What you see in the table are the density and volume per atom of 6 crystals that contain molybdenum, calculated with SevenNet-0 using SevenNet 0.13.0. Unlike the other columns, the mean atomic mass is fixed by the formula alone.

| crystal | structure | mean atomic mass (u) | density (g/cm³) | volume per atom (Å³) |
|---|---|---|---|---|
| W5Mo2 | Fmmm | 158.73 | 16.286 | 16.18 |
| Ta6Mo | C2/m | 168.81 | 15.679 | 17.88 |
| Ru3Mo2 | R-3m | 99.02 | 11.121 | 14.79 |
| TiNiWMo | F-43m | 96.59 | 10.965 | 14.63 |
| Nb3Mo2C2N3 | Amm2 | 53.67 | 8.132 | 10.96 |
| CrMoCN | R3m | 43.49 | 7.378 | 9.79 |

Order the rows by volume per atom, and the mean atomic mass column comes out sorted as well, without a single crystal out of place. Of all the crystals here, Ta6Mo has the largest volume per atom, at 17.88 Å³, and CrMoCN has the smallest, at 9.79 Å³.